Using the unnamed code with r2SCAN, the surface energy, ionisation energy, band gap and mean nearest-neighbour distance were calculated for 10 films with (11-20) faces that contain sulfur, and the results are gathered in the table.

```
crystal            crystal structure    film  surface energy (J/m²)  ionisation energy (eV)  band gap (eV)  mean nearest-neighbour distance (Å)
KYS2(11-20)                     R-3m  10.1 Å                   0.79                   4.647           2.40                               2.7880
Cd4TeS3(11-20)                  R-3m   7.8 Å                   0.51                   5.248           0.62                               2.5854
CdHgTeS(11-20)                   R3m   8.7 Å                   0.16                   5.615           1.29                               2.5604
Cd5TeSeS3(11-20)                 R3m   8.5 Å                   0.33                   5.904           1.80                               2.5422
Mg4Se3S(11-20)                 P-6m2  11.1 Å                   0.49                   5.587           2.86                               2.5271
NaCrS2(11-20)                   R-3m   8.8 Å                   0.97                   4.540           0.49                               2.4614
Mg2Hg2SeS3(11-20)                R3m   4.2 Å                   0.28                   6.288           2.86                               2.3922
Zn3Hg2SeS4(11-20)                R3m   4.0 Å                   0.26                   6.008           2.24                               2.3167
MgZn4SeS4(11-20)                 R3m   7.7 Å                   0.51                   6.232           2.98                               2.3015
ZnS(11-20)                  wurtzite   7.7 Å                   0.49                   6.468           3.25                               2.2691
```

Broadly, crystals with a larger mean nearest-neighbour distance tend to have a lower ionisation energy. Still, there are departures from the trend, such as CdHgTeS(11-20) and NaCrS2(11-20). Here CdHgTeS(11-20) has the larger mean nearest-neighbour distance, at 2.5604 Å against 2.4614 Å, while its ionisation energy is higher, at 5.615 eV against 4.540 eV. Splitting the table helps here: the 3 crystals that contain zinc average 6.236 eV in ionisation energy, the remaining ones 5.404 eV. At one end of the range sits ZnS(11-20), with an ionisation energy of 6.468 eV. At the other end is NaCrS2(11-20), with 4.540 eV.